**Calculated transverse speed of sound, elastic constant C33 and elastic constant C13 for crystals that contain gallium**

The table lists the transverse speed of sound, elastic constant C33 and elastic constant C13 of 20 crystals that contain gallium. I calculated all values with PBEsol in the unnamed code.

| crystal | structure | transverse speed of sound (km/s) | C33 (GPa) | C13 (GPa) |
|---|---|---|---|---|
| Ga2In4As3N3 | P3m1 | 2.09 | 170.4 | 53 |
| Sc2GaN3 | P4/mmm | 5.33 | 373.7 | 130 |
| ScGaO3 | R32 | 4.07 | 289.2 | 132 |
| Ga2SbAsN2 | P3m1 | 2.43 | 153.4 | 42 |
| GaIn2Sb2P | I-4m2 | 2.22 | 77.1 | 40 |
| Ga3InN4 | P3m1 | 3.67 | 348.4 | 93 |
| TaGaO4 | I4_1/amd | 3.25 | 509.1 | 157 |
| Al2GaIn2N5 | R3m | 3.74 | 354.6 | 89 |
| GaRh5P | P4/mmm | 2.95 | 345.4 | 198 |
| Al2Ga4Sb3P3 | P3m1 | 2.82 | 144.2 | 30 |
| Al4GaIr5 | P4/mmm | 2.60 | 350.8 | 195 |
| AlGaIn2Sb4 | P-4m2 | 2.10 | 65.9 | 35 |
| ZnGa2SiAs4 | I-42m | 2.95 | 110.9 | 52 |
| Ga3InSb2As2 | P3m1 | 2.35 | 119.6 | 27 |
| La2AlGaNi8 | P-6m2 | 2.75 | 276.7 | 94 |
| Al2Ga3InN6 | P31m | 4.26 | 348.3 | 97 |
| Ga2HgTe4 | I-42m | 1.59 | 41.0 | 22 |
| Ga5AsP4 | R3m | 3.40 | 168.3 | 38 |
| LiGaO2 | P4_12_12 | 3.14 | 153.6 | 68 |
| AlGa3Sb4 | P-4m2 | 2.43 | 81.2 | 38 |

Crystals with a higher transverse speed of sound mostly have a higher elastic constant C33 as well. Ga5AsP4 does not follow this: its transverse speed of sound is higher than that of Al4GaIr5 (3.40 km/s against 2.60 km/s), yet its elastic constant C33 is lower (168.3 GPa against 350.8 GPa). Averaged over the 6 crystals that contain antimony, the transverse speed of sound is 2.39 km/s. For the rest it is 3.27 km/s.